For 8 films that contain zirconium, the ionisation energy, surface energy and minimum direct gap were calculated with PBEsol using GPAW 26.7.0, and the results are collected below.

| crystal | crystal structure | film | ionisation energy (eV) | surface energy (J/m²) | minimum direct gap (eV) |
|---|---|---|---|---|---|
| ZrGeTe4(110) | Cmc2_1 | 7.7 Å | 4.80 | 0.63 | 0.6 |
| ZrHfSe4(100) | I-4m2 | 5.3 Å | 5.84 | 0.28 | 0.9 |
| ZrCu2WO6(11-20) | R-3 | 7.8 Å | 5.63 | 1.02 | 1.0 |
| ZrGeO4(010) | Cmmm | 13.4 Å | 7.39 | 1.09 | 1.2 |
| BaZrS3(11-20) | P3m1 | 6.7 Å | 5.41 | 0.18 | 1.9 |
| ZrHfO4(001) | P2_1 | 15.7 Å | 3.81 | 2.61 | 2.3 |
| ZrZnO3(11-20) | R3c | 5.3 Å | 6.64 | 1.30 | 3.0 |
| MgZr2O5(001) | Cmcm | 5.2 Å | 5.48 | 1.69 | 3.8 |

MgZr2O5(001) has the largest minimum direct gap in the table, at 3.8 eV, and ZrGeTe4(110) the smallest, at 0.6 eV. The surface energy mostly rises along with the minimum direct gap. BaZrS3(11-20) does not fit this tendency. Its minimum direct gap is larger than that of ZrGeTe4(110) (1.9 eV against 0.6 eV), yet its surface energy is lower (0.18 J/m² against 0.63 J/m²).